Using VASP at the r2SCAN level, we obtain the mean nearest-neighbour distance, minimum direct gap and formation energy for 8 crystals that contain zinc. The table below summarizes them.

```
crystal	structure	mean nearest-neighbour distance (Å)	minimum direct gap (eV)	formation energy (eV/atom)
KZnF3	cubic perovskite	2.1929	6.56	-2.85
MgZnO2	I4_1/amd	2.0956	3.88	-2.30
MgZn2CdS4	I-42m	2.3849	2.62	-1.09
MgZnO2	Pm	1.9663	2.49	-2.28
ZnPbO2	P4mm	2.0971	2.38	-1.22
ZnSe	wurtzite	2.4524	1.92	-0.84
ZnSnN2	R-3m	2.2243	1.30	0.13
ZnCd3PbTe4Se	C222	2.7428	1.08	-0.50
```

For the minimum direct gap, KZnF3 marks the upper end of the table at 6.56 eV, and ZnCd3PbTe4Se marks the lower end at 1.08 eV. On the whole, the minimum direct gap falls as the formation energy rises, although the trend admits exceptions. Compare MgZn2CdS4 with MgZnO2 (Pm). The formation energy of MgZn2CdS4 is higher (−1.09 eV/atom against −2.28 eV/atom), while its minimum direct gap is larger (2.62 eV against 2.49 eV).